# Substitution energy, maximum atomic spin moment and maximum gap near the Fermi level calculated for point defects in crystals that contain oxygen

This table reports the substitution energy, maximum atomic spin moment and maximum gap near the Fermi level of 10 point defects in crystals that contain oxygen, calculated with PBEsol using SIESTA.

```
crystal    crystal structure                      defect  substitution energy (eV)  max. spin moment of an atom (μB)  max. gap near the Fermi level (eV)
WPbO4                 I4_1/a   P-doped, cell of 24 atoms                      5.89                              0.54                                 1.1
LaMg2TaO6                R-3  Sr-doped, cell of 40 atoms                      3.31                              0.07                                 4.1
Y2TaNbO8                  C2   N-doped, cell of 24 atoms                      5.11                              0.72                                 2.4
La2TaNbO8                 C2   N-doped, cell of 24 atoms                      4.88                              0.67                                 2.6
Ta2O5                   C2/m   N-doped, cell of 28 atoms                      4.62                              0.65                                 1.7
CdAs2O6                P-31m  Ge-doped, cell of 27 atoms                      0.31                              0.07                                 2.0
SiO2                      C2   P-doped, cell of 24 atoms                      5.72                              0.74                                 3.3
TaNbO5                  P2/m   N-doped, cell of 28 atoms                      4.59                              0.65                                 1.2
SnSiO4                C222_1  Al-doped, cell of 24 atoms                     -1.92                              0.15                                 3.0
Na3SbO3                I-43m   N-doped, cell of 28 atoms                      4.62                              0.46                                 2.1
```

Among these crystals, P-doped WPbO4 has the highest substitution energy, 5.89 eV, and Al-doped SnSiO4 the lowest substitution energy, -1.92 eV. Moving to entries with a larger maximum atomic spin moment, one usually finds that the substitution energy is higher as well. This does not hold for N-doped La2TaNbO8 compared with P-doped WPbO4. With a larger maximum atomic spin moment, 0.67 μB versus 0.54 μB, N-doped La2TaNbO8 nonetheless has a lower substitution energy, 4.88 eV versus 5.89 eV.